Calculated Young's modulus, bulk modulus and Poisson's ratio of crystals that contain oxygen

So far, 13 crystals that contain oxygen have been calculated with PBEsol in the unnamed plane-wave code, and their Young's modulus, bulk modulus and Poisson's ratio are listed in the table.

| crystal | structure | Young's modulus (GPa) | bulk modulus (GPa) | Poisson's ratio |
|---|---|---|---|---|
| ZrO2 | fluorite | 291 | 254.9 | 0.3099 |
| NbVO4 | I4_1md | 271 | 228.2 | 0.3019 |
| Al4SiSnO10 | Amm2 | 248 | 197.2 | 0.2908 |
| Zn2SiO4 | Pbam | 190 | 184.9 | 0.3288 |
| AlInO3 | R3c | 256 | 181.2 | 0.2643 |
| SnO2 | Pbca | 189 | 166.3 | 0.3103 |
| Mg2Zn2SiSnO8 | Imm2 | 165 | 165.7 | 0.3338 |
| Li2NbVO6 | P4/m | 262 | 159.3 | 0.2259 |
| Sc4Ga2Ge3O15 | Cc | 163 | 150.8 | 0.3202 |
| Ba2FePbO6 | Fm-3m | 184 | 135.2 | 0.2737 |
| MnFeC2O6 | R32 | 109 | 117.7 | 0.3449 |
| TiSiO4 | F-43m | 72 | 116.5 | 0.3964 |
| TiO2 | Pnma | 67 | 72.2 | 0.3465 |

Among these crystals, TiSiO4 has the highest Poisson's ratio (0.3964) and Li2NbVO6 the lowest (0.2259). As a rule, a higher Poisson's ratio goes along with a lower Young's modulus in this table. For ZrO2 and AlInO3, things go the other way: ZrO2 leads in Poisson's ratio with 0.3099 against 0.2643, but its Young's modulus is higher, at 291 GPa compared with 256 GPa. Although ZrO2 and SnO2 have nearly the same Poisson's ratio (0.3099 and 0.3103), their Young's moduli differ clearly, at 291 GPa and 189 GPa.